# Crystals of space group R3 that contain germanium and their band gaps

I calculated the band gaps of 9 crystals of space group R3 that contain germanium with LDA, running FLEUR MaX-R8.1, and set out the values in the table below. The crystal structures used here had previously been relaxed with PBEsol. I have included the mean atomic mass for reference. It is taken from the formula, not computed.

| crystal | band gap (eV) | mean atomic mass (u) |
|---|---|---|
| Os4Si3Ge | 0.414 | 114.7 |
| Ta3V3GaGe | 0.000 | 104.8 |
| Nb3V3GaGe | 0.000 | 71.7 |
| Ti3V3GaGe | 0.000 | 54.8 |
| Cd2GeSnO6 | 0.844 | 51.2 |
| Zn2GeSnO6 | 1.423 | 41.8 |
| MgCdGe2O6 | 2.447 | 37.8 |
| ZnCdSiGeO6 | 2.426 | 37.4 |
| Mg2TiGeO6 | 3.031 | 26.5 |

On the whole, crystals with a higher mean atomic mass have a smaller band gap, although there are exceptions. I note an exception in Os4Si3Ge and Nb3V3GaGe. Although Os4Si3Ge has a higher mean atomic mass (114.7 u) than Nb3V3GaGe (71.7 u), its band gap of 0.414 eV is larger than the 0.000 eV found for Nb3V3GaGe. The 5 crystals that contain oxygen have a mean band gap of 2.034 eV, the others one of 0.103 eV.